This table gives substitution energy, gap between filled and empty levels, distance to the site's neighbours and change in volume per atom for 9 point defects in crystals that contain yttrium. The values are not measured. They were calculated with r2SCAN+rVV10, using the unnamed plane-wave code.

\begin{tabular}{lrrrrrr}
\hline
crystal & crystal structure & defect & substitution energy (eV) & gap between filled and empty levels (eV) & mean distance to neighbours (Å) & change in volume (\%) \\
\hline
YScPt2Bi2 & P-4m2 & Sb-doped, cell of 24 atoms & -0.696 & 0.0 & 2.7353 & -0.72 \\
LaYO3 & R32 & Sr-doped, cell of 30 atoms & 4.406 & 0.0 & 2.5250 & 1.61 \\
Y2C3N6 & C2/m & Se-doped, cell of 33 atoms & 4.026 & 1.1 & 1.7904 & 5.03 \\
Y3BiO3 & C2/m & S-doped, cell of 28 atoms & 2.676 & 0.5 & 2.6788 & 3.20 \\
SrYCuSe3 & Cmcm & Pb-doped, cell of 36 atoms & 3.126 & 0.0 & 2.8940 & 3.20 \\
Y2CN2O2 & P6\_3/mmc & Si-doped, cell of 42 atoms & 1.844 & 2.4 & 1.5715 & 1.79 \\
YGa2N3 & P3m1 & Mn-doped, cell of 24 atoms & 0.882 & 0.0 & 2.0112 & 0.28 \\
YScSi2O7 & C2 & Ga-doped, cell of 33 atoms & 5.931 & 0.5 & 1.8187 & 2.04 \\
YScInN3 & Imm2 & Sn-doped, cell of 54 atoms & 1.185 & 0.0 & 2.2880 & -0.16 \\
\hline
\end{tabular}

When the crystals are compared by distance to the site's neighbours, those with a larger distance to the site's neighbours mostly have a smaller gap between filled and empty levels. Compare S-doped Y3BiO3 and Mn-doped YGa2N3. S-doped Y3BiO3 has the larger distance to the site's neighbours, 2.6788 Å against 2.0112 Å. Its gap between filled and empty levels, however, is larger: 0.5 eV against 0.0 eV. Among these crystals, the distance to the site's neighbours ranges from 1.5715 Å for Si-doped Y2CN2O2 to 2.8940 Å for Pb-doped SrYCuSe3. The energies below describe neutral defects. Any atom added or removed is exchanged with the pure element.